Using SIESTA 5.4.2 with PBE, we computed the density, maximum atomic spin moment and mean nearest-neighbour distance of 18 crystals that contain manganese. The table gives the values. The mean atomic mass in the table was taken from the formula, not calculated.

```
crystal    structure  density (g/cm³)  mean atomic mass (u)  max. spin moment of an atom (μB)  mean nearest-neighbour distance (Å)
Na2MnCl4        Pbam             2.46                    35                               4.6                               2.6289
MnS            I-4m2             3.47                    43                               4.3                               2.3832
Mn2P2O7         C2/m             3.64                    26                               4.6                               1.6632
KMnSb         P4/nmm             4.11                    72                               4.0                               3.0223
MnS        rock salt             4.26                    43                               4.4                               2.5689
CaMn2AsP        P3m1             4.31                    51                               3.6                               2.5040
MgMn2CdO4         Pm             4.56                    39                               4.6                               2.0533
ZrMnO3           R3c             5.19                    39                               4.5                               2.0717
MnO        rock salt             5.27                    35                               4.5                               2.2352
MnAgBr2          R3m             5.29                    81                               4.1                               2.5641
MnInO3           R3m             5.94                    44                               3.7                               2.0062
Mn3CdTe4       P-3m1             6.39                    98                               4.4                               2.9301
MnFeNi5Pd     P4/mmm             8.91                    64                               3.4                               2.5382
MnMo3           R-3m             9.58                    86                               1.8                               2.6722
Mn3IrO         P-4m2             9.97                    75                               3.6                               2.1184
Mn3IrN         P-4m2            10.54                    74                               2.8                               2.0858
MnCoNiPb       F-43m            10.59                    95                               3.6                               2.6838
MnPt          P4/mmm            14.10                   125                               3.6                               2.7182
```

The density ranged from 2.46 g/cm³ for Na2MnCl4 to 14.10 g/cm³ for MnPt. Crystals with a higher mean atomic mass mostly had a higher density as well, though not in every case.

The trend did not hold for KMnSb and MnO: KMnSb had the higher mean atomic mass (72 u, against 35 u for MnO), but its density, 4.11 g/cm³, was lower than that of MnO, 5.27 g/cm³. KMnSb was less dense than MnO even though its atoms were heavier. They took up more room, 29.04 Å³ per atom against 11.17 Å³, and that accounted for the difference.

These calculations said nothing about whether each crystal can be made. Some are known only on paper.